rVV10 calculations in the unnamed code give the lattice parameter a and formation energy shown below for 7 crystals of space group P4mm that contain oxygen.

```
crystal      a (Å)  formation energy (eV/atom)
Cd3CuSn2O6  4.0877                       -0.94
Cd3Sn5O8    4.0215                       -1.20
HfCdCu2O4   3.9746                       -1.31
ZnSn3O4     3.9089                       -1.35
CuSn3O4     3.8840                       -1.20
CdCu2SnO4   3.8790                       -0.79
ZnFeO2      3.8557                       -1.00
```

- With -0.79 eV/atom, CdCu2SnO4 tops the table in formation energy. At the bottom is ZnSn3O4, with -1.35 eV/atom.
- No clear link between the lattice parameter a and the formation energy appears here.
- Similar lattice parameter a, different formation energy: CuSn3O4 has 3.8840 Å and -1.20 eV/atom, CdCu2SnO4 has 3.8790 Å and -0.79 eV/atom.